Each row is one of 6 sheets that contain tellurium. The density of states near the Fermi level and work function come from calculations with optB86b-vdW. The program was VASP. The structures were relaxed beforehand with PBE+D3(BJ).

```
crystal            form  DOS within 0.2 eV of the Fermi level (states/eV per atom)  work function (eV)
VTe2           5 layers                                                      0.729               4.806
W4Te7Se        2 layers                                                      0.221               4.467
ZrTeSe     single layer                                                      0.266               5.030
WTe2           2 layers                                                      0.191               4.587
HfTaTe2S2  single layer                                                      0.518               4.771
WMoTe4         3 layers                                                      0.256               4.586
```

The work function ranges from 4.467 eV for W4Te7Se to 5.030 eV for ZrTeSe. Here work function and density of states near the Fermi level mostly rise together. A larger work function usually comes with a higher density of states near the Fermi level. Compare ZrTeSe and VTe2. ZrTeSe has the larger work function, 5.030 eV against 4.806 eV. But its density of states near the Fermi level, 0.266 states/eV per atom, is lower than the 0.729 states/eV per atom of VTe2. Split the table in two. The 3 crystals that contain tungsten have a mean work function of 4.547 eV. The others have a mean of 4.869 eV.